Density and mean nearest-neighbour distance of crystals that contain nitrogen

Here you find 9 crystals that contain nitrogen, each with its density and mean nearest-neighbour distance. These numbers come from PET-OMat-S calculations run in UPET.

| crystal | density (g/cm³) | mean nearest-neighbour distance (Å) |
|---|---|---|
| ZrNb4N5 (C2/m) | 7.82 | 2.2040 |
| Zr2TiMoN2 (Amm2) | 6.91 | 2.1337 |
| GaInBN3 (P3m1) | 5.90 | 1.7850 |
| Pt2NCl (P4_2) | 8.57 | 2.0076 |
| Al2In3N5 (R3m) | 5.63 | 2.0069 |
| La6In2CN (Fm-3m) | 6.45 | 2.8084 |
| Ti2Nb3CrN6 (P3m1) | 6.95 | 2.1392 |
| KScI2N2 (P4/mbm) | 3.22 | 2.3473 |
| AlGa5N6 (Cm) | 5.50 | 1.9447 |

La6In2CN has the largest mean nearest-neighbour distance of all entries (2.8084 Å), while GaInBN3 has the smallest (1.7850 Å). In this table, the mean nearest-neighbour distance and the density show no clear relation. Although Pt2NCl and Al2In3N5 are close in mean nearest-neighbour distance, at 2.0076 Å and 2.0069 Å, their density is quite different (8.57 g/cm³ and 5.63 g/cm³).